## Table of gap between filled and empty levels and distance to the site's neighbours for sulfur-doped crystals that contain iodine

This table lists the gap between filled and empty levels and distance to the site's neighbours of 7 sulfur-doped crystals that contain iodine, calculated with r2SCAN in VASP 6.6.1.

```
crystal,crystal structure,defect,gap between filled and empty levels (eV),mean distance to neighbours (Å)
Cs2IF,P4/mbm,"S-doped, cell of 32 atoms",1.4,4.06
CsBa2PI2,P-6m2,"S-doped, cell of 24 atoms",0.0,3.39
RbKIBr,P4/mmm,"S-doped, cell of 32 atoms",1.1,3.37
BaI2,P-62m,"S-doped, cell of 27 atoms",1.1,3.20
BaIF,P4/nmm,"S-doped, cell of 24 atoms",0.3,2.95
CuI,zinc blende,"S-doped, cell of 32 atoms",0.0,2.20
KIF4,I4/mcm,"S-doped, cell of 24 atoms",2.5,1.78
```

- There is no clear connection between the distance to the site's neighbours and the gap between filled and empty levels for these crystals.
- With a distance to the site's neighbours of 3.39 Å for S-doped CsBa2PI2 and 3.37 Å for S-doped RbKIBr, the two are almost level, yet their values of gap between filled and empty levels differ clearly, at 0.0 eV and 1.1 eV.
- The 3 crystals that contain fluorine have a mean gap between filled and empty levels of 1.4 eV, the others one of 0.6 eV.